The table below lists the work function, surface energy and density of states near the Fermi level of 9 films that contain tungsten, all calculated with r2SCAN in GPAW 26.7.0.

\begin{tabular}{lrrrrr}
\hline
crystal & crystal structure & film & work function (eV) & surface energy (J/m²) & DOS within 0.2 eV of the Fermi level (states/eV per atom) \\
\hline
Cs2WCl6(110) & Fm-3m & 3.6 Å & 4.0 & 0.15 & 1.7 \\
RuWO4(100) & Cmmm & 13.5 Å & 5.9 & 1.49 & 0.6 \\
Nb2W(001) & I4/mmm & 9.7 Å & 3.9 & 2.65 & 1.2 \\
IrW(001) & Pmma & 9.6 Å & 5.1 & 2.69 & 0.8 \\
Ta3WN4(100) & Imm2 & 7.3 Å & 4.7 & 2.93 & 0.5 \\
NiW(110) & P4/mmm & 9.3 Å & 4.4 & 2.98 & 0.8 \\
WMo(001) & Imma & 17.8 Å & 4.7 & 3.23 & 0.6 \\
W2B(101) & I4/mcm & 5.4 Å & 4.2 & 3.49 & 0.7 \\
TaW(100) & Cmmm & 6.4 Å & 4.0 & 3.76 & 1.4 \\
\hline
\end{tabular}

One trend stands out: when the density of states near the Fermi level is higher, the work function is in most cases smaller. Looking closely, Cs2WCl6(110) and Nb2W(001) do not fit the pattern. The density of states near the Fermi level is 1.7 states/eV per atom for Cs2WCl6(110) and 1.2 states/eV per atom for Nb2W(001), while the work function is 4.0 eV for Cs2WCl6(110) and 3.9 eV for Nb2W(001), so the work function of Cs2WCl6(110) is larger.